Shear modulus, volume per atom, Poisson's ratio and Debye temperature for crystals of space group Cm that contain sulfur

This table holds calculated shear modulus, volume per atom, Poisson's ratio and Debye temperature for 20 crystals of space group Cm that contain sulfur. The method is MACE-MPA-0+D3(BJ), and the program is MACE 0.3.16.

```
crystal        shear modulus (GPa)  volume per atom (Å³)  Poisson's ratio  elastic Debye temperature (K)
Hg7Te5SeS                     11.7                33.111           0.3630                         128.48
Hg7Te5S2                      11.7                32.499           0.3637                         129.47
Mg2Cd6Te3Se4S                 12.7                30.122           0.3663                         171.50
Cd4TeSe2S                     12.1                29.453           0.3746                         162.35
Bi5SbTe4S5                    15.2                29.309           0.3084                         159.53
Mg2Cd6TeSe4S3                 13.1                27.484           0.3713                         184.61
Rb2KNaS6                       8.5                27.224           0.3187                         200.64
CdHgS2                        12.5                25.718           0.3964                         163.68
Zn3Cd5S8                      18.9                22.904           0.3647                         239.38
Y4S5O                         24.5                21.531           0.3530                         294.18
La4C4S3O                      20.2                21.036           0.3753                         252.16
ScAl2InS6                     25.4                20.415           0.3174                         338.44
AlGa2InS6                     31.5                20.074           0.3103                         347.34
Lu4S5O                        28.8                20.005           0.3420                         245.11
Li4Sn2S5O                     16.5                19.522           0.3190                         284.12
La4C4SO3                      18.8                18.955           0.3851                         244.68
Zr3Hf3S2N6O                   67.2                13.286           0.3237                         405.33
Li4Sn2SO5                     24.7                13.221           0.3020                         351.98
Zr3Hf3SN6O2                   70.8                12.645           0.3331                         416.71
Li4Nb4SO7                     77.2                10.549           0.2834                         574.86
```

Crystals with a higher shear modulus mostly have a higher Debye temperature as well. Compare Bi5SbTe4S5 with Rb2KNaS6. With 15.2 GPa, Bi5SbTe4S5 has the higher shear modulus (against 8.5 GPa), yet its Debye temperature of 159.53 K is lower than the 200.64 K of Rb2KNaS6.

Not all of these crystals are necessarily makeable, which these calculations cannot show. Some exist only on paper.